# Table of volumes per atom for crystals of space group I-42m

This table holds calculated volumes per atom for 8 crystals of space group I-42m. The method is SevenNet-l3i5, the program SevenNet 0.13.0. The formula alone fixes the mean atomic mass, so it is not a result of the calculations.

| crystal | volume per atom (Å³) | mean atomic mass (u) |
|---|---|---|
| Zr3HfSe8 | 24.3 | 90 |
| La4FeRu3Si4 | 21.2 | 86 |
| Zr3HfS8 | 21.2 | 59 |
| TiCu2HgS4 | 20.6 | 63 |
| Rb3NbO8 | 17.9 | 40 |
| KAg2AsO4 | 16.2 | 49 |
| KNb2BiO6 | 13.4 | 53 |
| Zr3HfO8 | 11.6 | 48 |

At 24.3 Å³, the volume per atom of Zr3HfSe8 is the largest in the table. At 11.6 Å³, that of Zr3HfO8 is the smallest. A larger volume per atom tends to go with a higher mean atomic mass.

One exception is Rb3NbO8. Its volume per atom is larger than that of KNb2BiO6, 17.9 Å³ against 13.4 Å³, but its mean atomic mass is lower, 40 u against 53 u. In the series Zr3HfO8 11.6 Å³, Zr3HfS8 21.2 Å³, Zr3HfSe8 24.3 Å³, one element moves down its group and the volume per atom rises at each step. Averaged over the 4 crystals that contain oxygen, the volume per atom is 14.8 Å³, against 21.8 Å³ for the others.